For 13 films with (010) faces, the ionisation energy and electron affinity were calculated with LDA, using CP2K, and are collected in the table that follows. Before these calculations, the structures were relaxed with a different method, PBE.

| crystal | crystal structure | film | ionisation energy (eV) | electron affinity (eV) |
|---|---|---|---|---|
| ZrO2(010) | P2_1/c | 7.9 Å | 4.079 | 1.874 |
| AlIn2Cu3O6(010) | C2/m | 9.6 Å | 4.655 | 4.425 |
| SiGe2Pb(010) | Cm | 4.2 Å | 4.790 | 4.357 |
| Ga6As5P(010) | Cm | 18.2 Å | 4.963 | 4.306 |
| AlGa5As6(010) | Cm | 12.2 Å | 5.057 | 4.152 |
| Na2Bi2TeS3(010) | Cm | 4.2 Å | 5.066 | 3.175 |
| Bi4AsTe4I(010) | C2/m | 6.5 Å | 5.122 | 5.076 |
| BiSb3Te4Se2(010) | Cm | 8.4 Å | 5.271 | 4.377 |
| MgGeN2(010) | Pna2_1 | 6.7 Å | 5.735 | 3.858 |
| ZnCd3Se2S2(010) | Cm | 8.4 Å | 5.957 | 4.499 |
| MgZn3O4(010) | – | 8 Å, Zn at the surface | 6.131 | 6.058 |
| SiO2(010) | Cc | 13.2 Å | 6.826 | 5.211 |
| Ag2O3(010) | Fdd2 | 6.5 Å | 7.100 | 6.974 |

The ionisation energy is highest for Ag2O3(010), which reaches 7.100 eV, and lowest for ZrO2(010), which has 4.079 eV. A general tendency may be observed here: the larger the electron affinity, the higher, as a rule, the ionisation energy. One exception is AlIn2Cu3O6(010). Its electron affinity of 4.425 eV exceeds the 3.858 eV of MgGeN2(010), while its ionisation energy, at 4.655 eV, is lower than that of MgGeN2(010), at 5.735 eV. A further exception should be recorded. Of SiGe2Pb(010) and Na2Bi2TeS3(010), it is SiGe2Pb(010) that has the larger electron affinity (4.357 eV, compared with 3.175 eV for Na2Bi2TeS3(010)). Nevertheless, its ionisation energy is lower, with 4.790 eV for SiGe2Pb(010) and 5.066 eV for Na2Bi2TeS3(010). The crystals AlIn2Cu3O6(010) and ZnCd3Se2S2(010) have nearly the same electron affinity (4.425 eV and 4.499 eV) but clearly different ionisation energies (4.655 eV and 5.957 eV).